## Table of mean nearest-neighbour distance, formation energy, lattice parameter c and density across crystals of space group I4_1/amd that contain selenium

For 7 crystals of space group I4_1/amd that contain selenium we calculated the mean nearest-neighbour distance, formation energy, lattice parameter c and density with SevenNet-0, using SevenNet. The results are collected in the table below.

```
crystal  mean nearest-neighbour distance (Å)  formation energy (eV/atom)   c (Å)  density (g/cm³)
MnPbSe2                                2.847                     −0.4654  11.656            7.049
MnCdSe2                                2.769                     −0.4257  11.198            6.153
LuVSe4                                 2.377                     −0.8939   7.636            5.508
LiFeSe2                                2.469                     −0.5422  10.901            5.187
TiSe2                                  2.538                     −1.0037  10.531            4.959
ZrSiSe4                                2.368                     −0.6840   7.920            4.691
CaMnSe2                                2.810                     −1.1796  11.414            4.523
```

The highest density in the table belongs to MnPbSe2, and the lowest density belongs to CaMnSe2. The table shows a positive tendency between formation energy and density. A higher formation energy mostly comes with a higher density. MnCdSe2 and MnPbSe2 go against this tendency. The formation energy of MnCdSe2 (−0.4257 eV/atom) is higher than that of MnPbSe2 (−0.4654 eV/atom), yet its density (6.153 g/cm³) is lower than the density of MnPbSe2 (7.049 g/cm³). Group the rows into the 3 crystals that contain manganese and the rest. The first group has a mean density of 5.908 g/cm³, the second a mean of 5.086 g/cm³.